This table covers 15 crystals that contain ruthenium. Its columns give the density and mean nearest-neighbour distance, computed with PBEsol using VASP 6.6.1. The mean atomic mass is given by the composition. The calculations do not produce it.

```
crystal               mean atomic mass (u)  density (g/cm³)  mean nearest-neighbour distance (Å)
TaRuN2 (P3m1)                           78           10.522                               1.9700
PtRu3 (Immm)                           125           14.461                               2.5565
Al5Ni2IrRu2 (P4mm)                      65            8.473                               2.5213
Al2CoRu (I4_1/amd)                      53            7.220                               2.4863
PtRu2 (C2/m)                           132           15.836                               2.6147
Ru3W2 (I4/mmm)                         134           15.492                               2.6760
TaRuWMo (F-43m)                        140           15.104                               2.7171
Ti2TaNbCu2Ru2 (Pmmm)                    87            9.906                               2.6564
CoRhRu2 (Pmm2)                          91           11.935                               2.5714
Al2Ru (antifluorite)                    52            5.242                               2.5172
Rh2Ru (CdI2 type)                      102           12.639                               2.6457
ZrRuN2 (R-3m)                           55            8.834                               2.1740
Ru2Si3 (P-4c2)                          57            6.981                               2.3203
RuGe (P2_13)                            87           10.200                               2.4527
Lu4Ag2AuRu (R-3m)                      152           12.479                               2.8869
```

Put the mean nearest-neighbour distance next to the mean atomic mass. Where the mean nearest-neighbour distance is larger, the mean atomic mass is mostly higher as well. Not every pair follows this. For Al2Ru, the mean nearest-neighbour distance is 2.5172 Å, above the 1.9700 Å of TaRuN2. But the mean atomic mass of Al2Ru is 52 u, which is lower than the 78 u of TaRuN2.

The same thing happens with Ti2TaNbCu2Ru2 and PtRu3. Ti2TaNbCu2Ru2 has a mean nearest-neighbour distance of 2.6564 Å, and PtRu3 has 2.5565 Å. That gives Ti2TaNbCu2Ru2 the larger mean nearest-neighbour distance. But in mean atomic mass it is 87 u against 125 u, so Ti2TaNbCu2Ru2's mean atomic mass is lower. PtRu3 and Al5Ni2IrRu2 almost match in mean nearest-neighbour distance: 2.5565 Å against 2.5213 Å. In mean atomic mass they differ clearly: 125 u against 65 u. In the table, Lu4Ag2AuRu has the largest mean nearest-neighbour distance. That value is 2.8869 Å. At the other end sits TaRuN2, with 1.9700 Å.